**Computed mean nearest-neighbour distance, lattice parameter c, density and band gap of crystals of space group P6_3mc**

For 9 crystals of space group P6_3mc we calculated the mean nearest-neighbour distance, lattice parameter c, density and band gap with r2SCAN+D4 in VASP 6.6.1, and the results are gathered in the table below.

| crystal | mean nearest-neighbour distance (Å) | c (Å) | density (g/cm³) | band gap (eV) |
|---|---|---|---|---|
| BiTeI | 3.1212 | 14.17 | 6.57 | 1.510 |
| In2TeSe | 2.7447 | 17.53 | 5.46 | 0.600 |
| Ga2InSb3 | 2.6810 | 21.89 | 5.60 | 0.000 |
| Al2TeSe | 2.5465 | 17.04 | 3.82 | 1.301 |
| Ga2TeSe | 2.4978 | 16.52 | 5.21 | 0.875 |
| Ga2InAs3 | 2.4764 | 20.27 | 5.44 | 0.346 |
| GaInS2 | 2.4290 | 16.03 | 4.31 | 1.489 |
| Ga2SeS | 2.3937 | 15.87 | 4.50 | 1.696 |
| Ga2InP3 | 2.3833 | 19.54 | 4.41 | 1.309 |

The largest mean nearest-neighbour distance in the table belongs to BiTeI (3.1212 Å), and the smallest to Ga2InP3 (2.3833 Å). As a rule of thumb for this table, a higher density goes along with a larger mean nearest-neighbour distance, though not in every case. Ga2SeS and Al2TeSe break the pattern: Ga2SeS has the higher density of the two (4.50 g/cm³ versus 3.82 g/cm³), and still its mean nearest-neighbour distance (2.3937 Å) is smaller than that of Al2TeSe (2.5465 Å). The series Ga2InP3 2.3833 Å, Ga2InAs3 2.4764 Å, Ga2InSb3 2.6810 Å replaces one element by the next heavier one in its group, and the mean nearest-neighbour distance increases each time.